**Crystals of space group R3m: calculated minimum direct gaps**

For 6 crystals of space group R3m, the minimum direct gaps were calculated with PBEsol using GPAW and are given below. The crystal structures were relaxed beforehand with LDA. Mean atomic masses are obtained from the chemical formula, not from the calculations.

```
crystal	minimum direct gap (eV)	mean atomic mass (u)
ScNbCo2Bi2	1.15	112.28
Zn3CdSe3S	1.23	72.19
Ga2AsP	1.19	61.34
GaAlN2	2.91	31.18
ZrSi3O8	4.64	25.29
ScAlN2	3.11	24.99
```

In general, the mean atomic mass is lower where the minimum direct gap is larger. Zn3CdSe3S and Ga2AsP run against this tendency. The minimum direct gap is 1.23 eV for Zn3CdSe3S and 1.19 eV for Ga2AsP, but the mean atomic mass of Zn3CdSe3S, 72.19 u, is higher than that of Ga2AsP, 61.34 u. Of the crystals listed, ZrSi3O8 has the largest minimum direct gap (4.64 eV) and ScNbCo2Bi2 the smallest (1.15 eV).